Crystals that contain gallium: maximum zone-centre phonon frequency without LO shift, elastic constant C12, Young's modulus and elastic constant C44

For 9 crystals that contain gallium, we calculated the maximum zone-centre phonon frequency without LO shift, elastic constant C12, Young's modulus and elastic constant C44 with MACE-MPA-0+D3(BJ), running MACE 0.3.16. Here is what came out.

| crystal | max. phonon at Γ, no LO shift (cm⁻¹) | C12 (GPa) | Young's modulus (GPa) | C44 (GPa) |
|---|---|---|---|---|
| Ga3B2SbAs4 (R3m) | 481.5 | 36.4 | 65.73 | 24.1 |
| LuGaO3 (R32) | 626.6 | 152.0 | 194.98 | 69.6 |
| YGaN2 (P-4m2) | 576.2 | 85.3 | 73.19 | 29.4 |
| YGaPbO4 (I4mm) | 623.9 | 92.2 | 165.11 | 80.6 |
| Ce2AlGaO6 (R-3) | 737.7 | 144.0 | 204.80 | 74.2 |
| GaCuS2 (R-3m) | 451.3 | 43.9 | 57.90 | 6.5 |
| LuGa3O6 (R3) | 649.3 | 164.6 | 189.29 | 68.4 |
| Al6GaSb7 (R3m) | 299.2 | 43.9 | 67.37 | 22.4 |
| GaAlSb2 (P-4m2) | 300.1 | 26.4 | 68.18 | 36.4 |

On the whole, the maximum zone-centre phonon frequency without LO shift follows the elastic constant C12 upward, although some crystals may not fit the trend. A case that breaks the pattern is Al6GaSb7 next to Ga3B2SbAs4. Its elastic constant C12 is higher, 43.9 GPa compared with 36.4 GPa, and still its maximum zone-centre phonon frequency without LO shift is lower, 299.2 cm⁻¹ compared with 481.5 cm⁻¹.